For 6 crystals of space group P2/m we calculated the mean nearest-neighbour distance, density and Fermi velocity with revPBE, using SIESTA, and the results are collected in the following table.

| crystal | mean nearest-neighbour distance (Å) | density (g/cm³) | mean Fermi velocity (×10⁵ m/s) |
|---|---|---|---|
| ScVMo2 | 2.70 | 7.211 | 3.5 |
| TiNbMo2 | 2.75 | 8.273 | 3.7 |
| NbVMo2 | 2.72 | 8.718 | 4.9 |
| TaNbMo2 | 2.78 | 11.312 | 5.7 |
| NbWMo2 | 2.77 | 11.729 | 7.1 |
| TaWMo2 | 2.77 | 13.932 | 7.3 |

The highest density belongs to TaWMo2 (13.932 g/cm³). The lowest density belongs to ScVMo2 (7.211 g/cm³). The order by density and the order by Fermi velocity are identical here, with no exception.